Calculated distance to the site's neighbours and change in volume per atom for barium-doped crystals

I ran PET-OMat-S calculations in UPET 0.3.1 on 16 barium-doped crystals, and the table below collects their distance to the site's neighbours and change in volume per atom.

| crystal | crystal structure | defect | mean distance to neighbours (Å) | change in volume (%) |
|---|---|---|---|---|
| ThWB4 | Cmmm | Ba-doped, cell of 24 atoms | 2.975 | 2.2 |
| LiLa2FeO6 | R-3 | Ba-doped, cell of 40 atoms | 2.781 | 1.2 |
| Rb2ZnNiCl6 | P-3m1 | Ba-doped, cell of 30 atoms | 3.549 | −2.0 |
| RbYS2 | R-3m | Ba-doped, cell of 28 atoms | 3.227 | −1.6 |
| LuF3 | P-3m1 | Ba-doped, cell of 36 atoms | 2.554 | 6.5 |
| CaPdBN | P4/nmm | Ba-doped, cell of 64 atoms | 2.798 | 1.4 |
| YSc3InN5 | I4mm | Ba-doped, cell of 50 atoms | 2.587 | 3.1 |
| K4ZnAsP | R3m | Ba-doped, cell of 28 atoms | 3.759 | 0.4 |
| CsF | rock salt | Ba-doped, cell of 32 atoms | 2.659 | −0.5 |
| K2LiAgS2 | P-4m2 | Ba-doped, cell of 24 atoms | 3.288 | 1.9 |
| SrB4S7 | Pmn2_1 | Ba-doped, cell of 48 atoms | 3.353 | 1.0 |
| NaH | I4/mmm | Ba-doped, +1% biaxial strain in the (001) plane, cell of 32 atoms | 2.610 | 3.9 |
| SrPt2 | cubic Laves | Ba-doped, cell of 24 atoms | 3.341 | 0.9 |
| ThAu | Cmcm | Ba-doped, cell of 24 atoms | 3.300 | 2.2 |
| Cs2MnTe2 | C2/c | Ba-doped, cell of 30 atoms | 3.897 | −2.6 |
| Rb2Ca2SbAs | P4mm | Ba-doped, +1.5% biaxial strain in the (001) plane, cell of 24 atoms | 4.081 | −0.8 |

Of all entries, Ba-doped LuF3 shows the largest change in volume per atom, 6.5 %. At the other end is Ba-doped Cs2MnTe2, with −2.6 %. Where the change in volume per atom is larger, the distance to the site's neighbours is usually smaller. Ba-doped ThAu and Ba-doped CsF do not fit the tendency. With 2.2 % against −0.5 %, Ba-doped ThAu has the larger change in volume per atom, while its distance to the site's neighbours of 3.300 Å is larger than the 2.659 Å of Ba-doped CsF. Averaged over the 3 crystals that contain rubidium, the change in volume per atom is −1.5 %, against 1.7 % for the rest.